I ran 6 crystals of three elements through FLEUR at the PBE level. The table gives their net spin moment per atom, degree of spin polarisation near the Fermi level and density of states near the Fermi level. All crystal structures come from an earlier relaxation with PBEsol.

```
crystal   structure  net moment per atom (μB)  degree of spin polarisation (%)  DOS within 0.2 eV of the Fermi level (states/eV per atom)
GdScFe4       F-43m                       2.1                                5                                                      0.984
CoCu4Ag          Pm                       0.2                               49                                                      0.576
Fe2CoNi5     P4/mmm                       1.3                               50                                                      0.598
YCoNi4         Cmmm                       0.4                               56                                                      1.142
Ni2PdPt        C2/m                       0.5                               69                                                      1.436
ErAl2Ge2      P-3m1                       0.5                               95                                                      3.405
```

CoCu4Ag has the lowest density of states near the Fermi level here, 0.576 states/eV per atom. At the other end is ErAl2Ge2, with 3.405 states/eV per atom. Crystals with a higher density of states near the Fermi level mostly have a higher degree of spin polarisation near the Fermi level as well. It's a tendency, not a rule. The trend breaks for GdScFe4 and CoCu4Ag. Their densities of states near the Fermi level are 0.984 states/eV per atom and 0.576 states/eV per atom, their degrees of spin polarisation near the Fermi level 5 % and 49 %. So GdScFe4 has the higher density of states near the Fermi level but a lower degree of spin polarisation near the Fermi level. I split the table. The 3 crystals that contain cobalt average 0.772 states/eV per atom in density of states near the Fermi level. The remaining ones average 1.942 states/eV per atom.